**Distance to the site's neighbours and change in volume per atom of aluminium-doped crystals**

All values in the table are calculated results: the distance to the site's neighbours and change in volume per atom of 14 aluminium-doped crystals, obtained with PBEsol in VASP.

| crystal | crystal structure | defect | mean distance to neighbours (Å) | change in volume (%) |
|---|---|---|---|---|
| MoB2 | P6/mmm | Al-doped, cell of 24 atoms | 2.0025 | 5.061 |
| Si6GeC5 | Pmm2 | Al-doped, cell of 48 atoms | 2.0088 | 0.788 |
| BaSrSi4 | P2/m | Al-doped, cell of 24 atoms | 2.4419 | 0.631 |
| Ge2SiN4 | P2_1/m | Al-doped, cell of 28 atoms | 1.8437 | 0.270 |
| NiO | R-3m | Al-doped, cell of 28 atoms | 1.9310 | 0.268 |
| Ga3SbAsP | Imm2 | Al-doped, cell of 30 atoms | 2.5095 | 0.229 |
| Ga2PN | P3m1 | Al-doped, cell of 36 atoms | 1.8778 | -0.056 |
| BaSrNiMoO6 | F-43m | Al-doped, cell of 40 atoms | 1.9523 | -0.603 |
| ScGa2InO6 | R3 | Al-doped, cell of 40 atoms | 1.9466 | -0.756 |
| HgS | zinc blende | Al-doped, cell of 32 atoms | 2.2994 | -0.799 |
| Si7Sn | Amm2 | Al-doped, cell of 32 atoms | 2.4087 | -1.137 |
| Ga4In3P7 | Cm | Al-doped, cell of 28 atoms | 2.3751 | -1.641 |
| Si4GeSn2C5 | Pm | Al-doped, cell of 24 atoms | 2.1197 | -2.738 |
| Fe2S3O12 | R-3 | Al-doped, cell of 34 atoms | 1.8902 | -2.809 |

We looked for a link between the distance to the site's neighbours and the change in volume per atom, but in this table there is no clear one. Although Al-doped MoB2 and Al-doped Si6GeC5 are very close in distance to the site's neighbours, at 2.0025 Å and 2.0088 Å, their changes in volume per atom of 5.061 % and 0.788 % are far apart.